# Density, volume per atom and band gap of crystals that contain hydrogen

The table lists density, volume per atom and band gap for 18 crystals that contain hydrogen, calculated with PBE in Quantum ESPRESSO. The mean atomic mass is not calculated but follows from the formula. PBE usually gives band gaps below the measured ones.

| crystal | structure | density (g/cm³) | mean atomic mass (u) | volume per atom (Å³) | band gap (eV) |
|---|---|---|---|---|---|
| MoPH | P-6m2 | 6.28 | 42.6 | 11.28 | 0.000 |
| ZnAgH3 | cubic perovskite | 5.97 | 35.3 | 9.81 | 0.000 |
| ZnCuH3 | cubic perovskite | 5.03 | 26.4 | 8.71 | 0.000 |
| ZrTiH4 | C2/m | 4.80 | 23.9 | 8.25 | 0.000 |
| YHO | P4/nmm | 4.64 | 35.3 | 12.63 | 2.067 |
| CaGaGeH | P3m1 | 4.28 | 45.9 | 17.81 | 0.459 |
| SrHBr | P4/nmm | 4.20 | 56.2 | 22.22 | 3.830 |
| NaAgH2O2 | P-4m2 | 3.94 | 27.5 | 11.59 | 0.000 |
| Ca2PbH6 | P-3m1 | 3.86 | 32.6 | 14.03 | 0.000 |
| AlHO2 | Pnnm | 3.49 | 15.0 | 7.13 | 5.867 |
| SrH2 | Pnma | 3.33 | 29.9 | 14.92 | 3.136 |
| RbNaHI | P4mm | 2.79 | 59.1 | 35.18 | 3.296 |
| AlH3O3 | P2_12_12_1 | 2.68 | 11.1 | 6.91 | 5.677 |
| KVH3 | cubic perovskite | 2.63 | 18.6 | 11.74 | 1.531 |
| NaLiGaH2 | I4mm | 2.59 | 20.3 | 13.03 | 0.000 |
| Na2HI | P4/mmm | 2.56 | 43.5 | 28.25 | 2.743 |
| Ca2HN | P-3m1 | 2.41 | 23.8 | 16.41 | 1.697 |
| SiH2S | P4/mmm | 2.06 | 15.5 | 12.54 | 0.000 |

In most cases a crystal with a larger volume per atom also has a higher mean atomic mass. The trend does not hold for Ca2HN and MoPH. Ca2HN has the larger volume per atom, 16.41 Å³ against 11.28 Å³, but its mean atomic mass is lower, 23.8 u against 42.6 u. For YHO the volume per atom is 12.63 Å³ and the mean atomic mass 35.3 u, for SiH2S they are 12.54 Å³ and 15.5 u. Similar volume per atom, clearly different mean atomic mass.